Table of density of states near the Fermi level and maximum atomic spin moment for point defects in crystals that contain iron

Calculated values of the density of states near the Fermi level and maximum atomic spin moment follow for 7 point defects in crystals that contain iron. The method is r2SCAN+rVV10, and the program is VASP.

```
crystal    crystal structure                               defect  DOS within 0.4 eV of the Fermi level (states/eV per atom)  max. spin moment of an atom (μB)
FeCo5                  P-6m2                               20% Ni                                                        0.7                               2.8
FeCoNiPt                P2/m                               25% Zn                                                        0.7                               3.1
FePd                    R-3m                               25% Ag                                                        0.8                               3.2
Fe3Co2Ni7               Pmm2                             14.3% Pt                                                        0.6                               3.2
FeTe                  P4/nmm  Fe-on-Te antisite, cell of 32 atoms                                                        0.7                               3.2
FeI2               CdI2 type           In-doped, cell of 24 atoms                                                        0.6                               3.5
Fe2TeO6             P4_2/mnm                              8.33% P                                                        0.2                               4.1
```

A larger maximum atomic spin moment generally goes with a lower density of states near the Fermi level. FePd with 25% Ag and FeCo5 with 20% Ni run against this tendency. FePd with 25% Ag has the larger maximum atomic spin moment, 3.2 μB against 2.8 μB, but its density of states near the Fermi level, 0.8 states/eV per atom, is higher than the 0.7 states/eV per atom of FeCo5 with 20% Ni. Highest value of maximum atomic spin moment: Fe2TeO6 with 8.33% P, 4.1 μB. Lowest value: FeCo5 with 20% Ni, 2.8 μB.